This memo reports bulk modulus, volume per atom and elastic constant C13 for 8 crystals of three elements. All values come from MACE-MPA-0 calculations in MACE.

```
crystal    structure  bulk modulus (GPa)  volume per atom (Å³)  C13 (GPa)
Ta2MoSi6      I4/mmm              209.53                14.121      104.7
Ga2In3Sb5        R3m               43.88                33.591       24.9
Ba4SrO5         I4/m               65.93                20.991       39.6
Al3AsP2         P3m1               92.62                21.499       55.1
MoSO6         P4/mmm              185.57                11.858       26.0
HfMnB          P-62m              228.94                12.030      151.5
NiCu3Ru         I4mm              164.31                12.181      140.3
Gd2YO2        I4/mmm               60.02                25.667       39.2
```

Ga2In3Sb5 has the largest volume per atom in the table, at 33.591 Å³, and MoSO6 the smallest, at 11.858 Å³. A higher bulk modulus usually goes with a smaller volume per atom in this set. Ta2MoSi6 and MoSO6 go the other way. Ta2MoSi6 has the higher bulk modulus, 209.53 GPa against 185.57 GPa, and still its volume per atom is larger, 14.121 Å³ against 11.858 Å³.